For 10 crystals of space group P-3m1 that contain nitrogen, the table gives the entropy at 298 K, volume per atom and basal-plane thermal expansion coefficient at 300 K as PET-OMAD-S calculations in UPET 0.3.1 yield them.

| crystal | entropy at 298 K (J/(K·mol of atoms)) | volume per atom (Å³) | basal-plane thermal expansion coefficient at 300 K (×10⁻⁶/K) |
|---|---|---|---|
| Sc2GaN3 | 17 | 10.555 | 11.56 |
| SrZn2N2 | 25 | 13.163 | 9.57 |
| ZrTaN2 | 20 | 11.358 | 13.51 |
| Al2GaN3 | 14 | 8.669 | 8.27 |
| Zr2TaC2N | 18 | 11.759 | 6.12 |
| Sc2InN3 | 19 | 11.612 | 7.02 |
| Hf2TiC2N | 18 | 11.239 | 6.23 |
| ScIn2N3 | 22 | 12.089 | 11.12 |
| GaIn2N3 | 24 | 11.533 | 15.12 |
| TiTaN2 | 19 | 10.100 | 7.56 |

SrZn2N2 has the largest volume per atom in the table, 13.163 Å³, and Al2GaN3 the smallest, 8.669 Å³. The entropy at 298 K and the volume per atom mostly rise together in this table. Compare ZrTaN2 with Zr2TaC2N: the entropy at 298 K of ZrTaN2, 20 J/(K·mol of atoms), exceeds that of Zr2TaC2N, 18 J/(K·mol of atoms), yet the volume per atom of ZrTaN2, 11.358 Å³, is smaller than the 11.759 Å³ of Zr2TaC2N.